### Single layers: calculated band gap and ionisation energy

Listed below are the band gap and ionisation energy of 11 single layers, as calculated using LDA and the GPAW 26.7.0 code. Prior to these calculations, the geometries were relaxed with HSE06+D3.

```
crystal	band gap (eV)	ionisation energy (eV)
CaCl2O4	3.2	4.6
Ga2SnI6	2.2	6.2
AsSe2	1.7	5.2
InS	1.6	6.3
Al2Se5	1.4	5.4
SiBiTe3	1.3	5.3
PdPt3S8	1.2	6.5
SbSe2	1.0	5.1
As2Te2S	0.8	5.1
InSiTe3	0.8	5.4
Sb2Te2Se	0.6	5.1
```

The band gap ranges from 0.6 eV for Sb2Te2Se to 3.2 eV for CaCl2O4. Within this set, the ionisation energy does not vary in any consistent way with the band gap. Separating the 4 crystals that contain tellurium from the others gives mean values of the band gap of 0.9 eV and 1.8 eV, respectively.